This table collects calculated maximum gap near the Fermi level and distance to the site's neighbours for 13 point defects in crystals that contain indium. The method throughout is r2SCAN, and the program is VASP 6.6.1.

| crystal | crystal structure | defect | max. gap near the Fermi level (eV) | mean distance to neighbours (Å) |
|---|---|---|---|---|
| InCu7O4 | C2/m | 8.33% N | 0.295 | 1.83 |
| In3AgP2Te2 | P-4m2 | 12.5% Ge | 0.320 | 2.60 |
| YSc3InN5 | R3m | Si-doped, cell of 30 atoms | 0.412 | 2.53 |
| GaIn2P3 | P3m1 | 8.33% Ge | 0.465 | 2.58 |
| In3AsP2 | Pmm2 | Sb-doped, cell of 24 atoms | 0.468 | 2.76 |
| Al5InSb6 | Pm | Se-doped, cell of 24 atoms | 0.516 | 2.63 |
| GaInCu2O4 | P-3m1 | Si-doped, cell of 32 atoms | 0.572 | 1.86 |
| In6AsN5 | R3 | 16.7% Ti | 0.728 | 1.97 |
| LiInS2 | I-42d | 6.25% Sb | 0.827 | 2.78 |
| Sc4InN5 | Immm | 12.5% Hf | 1.001 | 2.22 |
| AlInP2 | I-42d | Ge-doped, cell of 32 atoms | 1.131 | 2.47 |
| InAlN2 | Cm | 11.1% Si | 1.460 | 1.80 |
| Sc2InN3 | Immm | 10% Zr | 1.492 | 2.25 |

Of the crystals listed, LiInS2 with 6.25% Sb has the largest distance to the site's neighbours, at 2.78 Å, and InAlN2 with 11.1% Si has the smallest distance to the site's neighbours, at 1.80 Å. The distance to the site's neighbours does not follow the maximum gap near the Fermi level in any clear way across the crystals listed. Of the crystals listed, 4 contain phosphorus. Their mean distance to the site's neighbours is 2.60 Å, while that of the others is 2.21 Å.